Calculated density and volume per atom of crystals of space group I4/mmm that contain selenium

This table contains 16 crystals of space group I4/mmm that contain selenium. Their density and volume per atom were computed in VASP with PBE. The mean atomic mass is included for reference and follows from the formula rather than from the calculations.

| crystal | density (g/cm³) | volume per atom (Å³) | mean atomic mass (u) |
|---|---|---|---|
| KTaSe2 | 4.47 | 35.1 | 94.5 |
| Se | 4.05 | 32.4 | 79.0 |
| Bi2Se3 | 7.00 | 31.1 | 131.0 |
| Ca2Se | 2.95 | 29.8 | 53.0 |
| Sn3PbSe4 | 6.42 | 28.4 | 109.9 |
| CaSn2Se3 | 5.17 | 27.6 | 85.7 |
| BiSe4 | 6.33 | 27.6 | 105.0 |
| Mg4Se | 2.30 | 25.5 | 35.2 |
| Ge2SnSe3 | 5.65 | 24.5 | 83.5 |
| AlSe4 | 4.69 | 24.3 | 68.6 |
| Be2Se | 2.38 | 22.6 | 32.3 |
| Sc2SnSe5 | 5.66 | 22.1 | 75.4 |
| Si2Sb2Se | 5.69 | 22.1 | 75.7 |
| Mg2Se | 3.20 | 22.0 | 42.5 |
| Ga2GeSe2 | 5.65 | 21.8 | 74.0 |
| Be3CdSe4 | 5.40 | 17.5 | 56.9 |

Crystals with a higher mean atomic mass tend to have a higher density as well. Against the trend, a higher mean atomic mass is found for KTaSe2 than for Sc2SnSe5 (94.5 u and 75.4 u), whereas the density of KTaSe2 is lower: 4.47 g/cm³, compared with 5.66 g/cm³. Heavier atoms are found in KTaSe2 than in Sc2SnSe5, yet KTaSe2 is the less dense. Density equals the mean atomic mass divided by the volume per atom, and the volume per atom of KTaSe2, 35.1 Å³, is sufficiently larger than that of Sc2SnSe5, 22.1 Å³, to explain this. When one element is replaced by heavier members of its group, the density varies without a consistent direction: Be2Se 2.38 g/cm³, Mg2Se 3.20 g/cm³, Ca2Se 2.95 g/cm³.